Computed density of states near the Fermi level and density of states at the Fermi level for a set of crystals that contain silicon

This table lists 11 crystals that contain silicon together with their density of states near the Fermi level and density of states at the Fermi level, each computed with PBE as implemented in CP2K 2026.2. Prior to these calculations, all structures were relaxed using PBEsol.

| crystal | structure | DOS within 0.2 eV of the Fermi level (states/eV per atom) | DOS at the Fermi level (states/eV per atom) |
|---|---|---|---|
| TaSiC2 | P6_3mc | 0.340 | 0.356 |
| NiPdSi2 | P2_1 | 0.299 | 0.260 |
| NiSi | Pmmn | 0.277 | 0.275 |
| NiPtSiGe | Pmn2_1 | 0.268 | 0.308 |
| HfSi | rock salt | 0.263 | 0.267 |
| Pt2SiGe | P2_1/m | 0.247 | 0.237 |
| Co2NiSi6 | I4/mmm | 0.244 | 0.235 |
| Pt2SiGe | Pmn2_1 | 0.235 | 0.224 |
| HfSi | Pnma | 0.220 | 0.198 |
| SiGeC | P3m1 | 0.179 | 0.212 |
| CoNi2Si6 | Immm | 0.149 | 0.144 |

In broad terms, the density of states near the Fermi level tends to be higher where the density of states at the Fermi level is higher. One exception is NiPtSiGe relative to NiPdSi2. The density of states at the Fermi level is 0.308 states/eV per atom for NiPtSiGe and 0.260 states/eV per atom for NiPdSi2, but the density of states near the Fermi level of NiPtSiGe, 0.268 states/eV per atom, is lower than the 0.299 states/eV per atom of NiPdSi2.